### Crystals of space group P31m that contain germanium: lattice parameter a and band gap

For this report I calculated the lattice parameter a and band gap of 7 crystals of space group P31m that contain germanium, using PBE in VASP 6.6.1, and the results are gathered in the table below. The mean atomic mass in the table is not a calculated result, as it follows directly from the chemical formula.

| crystal | a (Å) | band gap (eV) | mean atomic mass (u) |
|---|---|---|---|
| Si5GeC6 | 5.40 | 2.38 | 23.8 |
| Si6GeC5 | 5.59 | 1.52 | 25.1 |
| Ge6Sn3Te3SeS5 | 7.04 | 0.44 | 78.6 |
| Si5Ge | 6.72 | 0.44 | 35.5 |
| GePb6C5 | 6.76 | 0.00 | 114.7 |
| Zn3Si2GeN6 | 5.40 | 0.00 | 34.1 |
| GeSn6C5 | 6.44 | 0.00 | 70.4 |

- Si5Ge (lattice parameter a 6.72 Å) and GePb6C5 (lattice parameter a 6.76 Å) are nearly identical in lattice parameter a but not in mean atomic mass, which is 35.5 u and 114.7 u respectively.
- There is a general tendency for the mean atomic mass to be higher where the lattice parameter a is larger.
- Si6GeC5 and Zn3Si2GeN6 are a case where the tendency fails, since Si6GeC5 has the larger lattice parameter a (5.59 Å compared with 5.40 Å) but a mean atomic mass that is lower (25.1 u compared with 34.1 u).